Tabulated mean nearest-neighbour distance and density of crystals of space group Cmmm

The following table contains calculated values of the mean nearest-neighbour distance and density for 9 crystals of space group Cmmm. The calculations were performed in VASP 6.6.1 with LDA. It should be kept in mind that the mean atomic mass follows from the composition and was not calculated.

```
crystal   mean nearest-neighbour distance (Å)  mean atomic mass (u)  density (g/cm³)
Mn2FePt3                                2.614                   125           15.918
AgMo                                    2.618                   102           11.027
LaGa2Ni                                 2.581                    84            7.519
Hf2TaWO8                                2.019                    71           10.023
Hf2NbWO8                                2.014                    63            8.994
Hf2VWO8                                 1.967                    60            8.764
Al3NiRu2                                2.505                    57            7.568
YScInN3                                 2.271                    48            6.448
Co3RuSi8                                2.294                    42            5.397
```

A tendency is apparent: where the density is higher, the mean atomic mass is usually higher as well. This does not hold for Hf2NbWO8 and LaGa2Ni. The density is 8.994 g/cm³ for Hf2NbWO8 and 7.519 g/cm³ for LaGa2Ni, whereas the mean atomic mass is 63 u for Hf2NbWO8 and 84 u for LaGa2Ni, so that the mean atomic mass of Hf2NbWO8 is lower. Density is mean atomic mass over volume per atom, so LaGa2Ni can be less dense than Hf2NbWO8 while having heavier atoms. Its volume per atom of 18.61 Å³, against 11.72 Å³ for Hf2NbWO8, explains the difference. Going down the group for the one changing element, the density increases consistently: Hf2VWO8 8.764 g/cm³, Hf2NbWO8 8.994 g/cm³, Hf2TaWO8 10.023 g/cm³. Of the crystals in the table, Mn2FePt3 has the highest density, at 15.918 g/cm³, and Co3RuSi8 has the lowest, at 5.397 g/cm³.

With LDA, volumes generally come out slightly too small, which makes the densities slightly too high.